**Calculated density of states near the Fermi level, Fermi velocity and density for crystals of space group P-6m2**

We calculated the density of states near the Fermi level, Fermi velocity and density for 6 crystals of space group P-6m2, using PBEsol in Quantum ESPRESSO 7.5, and collected the results in the table that follows. The mean atomic mass column is different from the others, since it comes straight from the formula rather than from any calculation.

| crystal | DOS within 0.2 eV of the Fermi level (states/eV per atom) | mean Fermi velocity (×10⁵ m/s) | mean atomic mass (u) | density (g/cm³) |
|---|---|---|---|---|
| AlBC | 0.2 | 10.10 | 16.6 | 2.9 |
| Al3Ru | 0.6 | 5.30 | 45.5 | 5.0 |
| ZrBeB | 0.4 | 5.67 | 37.0 | 5.4 |
| Co2PBr | 0.5 | 2.11 | 57.2 | 6.9 |
| CoNi2Pd | 1.2 | 2.82 | 70.7 | 10.1 |
| NiPtRu2 | 1.2 | 3.11 | 114.0 | 14.4 |

NiPtRu2 comes out with the highest density in the table, 14.4 g/cm³, while AlBC has the lowest, 2.9 g/cm³. There is a tendency here: where the density is higher, the mean atomic mass is usually higher too. The tendency does not hold for every pair. ZrBeB has the higher density (5.4 g/cm³ against 5.0 g/cm³ for Al3Ru), yet its mean atomic mass of 37.0 u is lower than that of Al3Ru, at 45.5 u. What makes Al3Ru less dense than ZrBeB, despite its heavier atoms, is how much space each atom takes, which is 15.08 Å³ as opposed to 11.48 Å³.